Calculated values of mean nearest-neighbour distance, maximum zone-centre phonon frequency without LO shift, minimum optical phonon frequency and density, crystals of space group P4/nmm

Below are the mean nearest-neighbour distance, maximum zone-centre phonon frequency without LO shift, minimum optical phonon frequency and density of 7 crystals of space group P4/nmm. All values come from PBEsol calculations run in VASP 6.6.1.

| crystal | mean nearest-neighbour distance (Å) | max. phonon at Γ, no LO shift (cm⁻¹) | min. optical phonon at Γ (cm⁻¹) | density (g/cm³) |
|---|---|---|---|---|
| WMoO6 | 1.82 | 1044 | -452.9 | 5.593 |
| TiSi | 2.68 | 284 | -92.9 | 4.272 |
| CsCdSb | 3.22 | 138 | 26.2 | 5.746 |
| MgHgBi | 3.00 | 222 | 29.0 | 9.582 |
| RbKS | 3.14 | 198 | 42.4 | 2.656 |
| BaZrN2 | 2.22 | 706 | 73.7 | 5.982 |
| TaSiBi | 2.73 | 354 | 74.6 | 12.075 |

CsCdSb shows the largest mean nearest-neighbour distance in the table (3.22 Å). The smallest mean nearest-neighbour distance belongs to WMoO6 (1.82 Å). Crystals with a higher maximum zone-centre phonon frequency without LO shift tend to have a smaller mean nearest-neighbour distance, though not without exception. The tendency does not hold for TaSiBi and TiSi. Although TaSiBi has a higher maximum zone-centre phonon frequency without LO shift (354 cm⁻¹ against 284 cm⁻¹), its mean nearest-neighbour distance is larger (2.73 Å against 2.68 Å).

Negative phonon frequencies in the table correspond to imaginary modes. They mark the structure as unstable in the form considered here.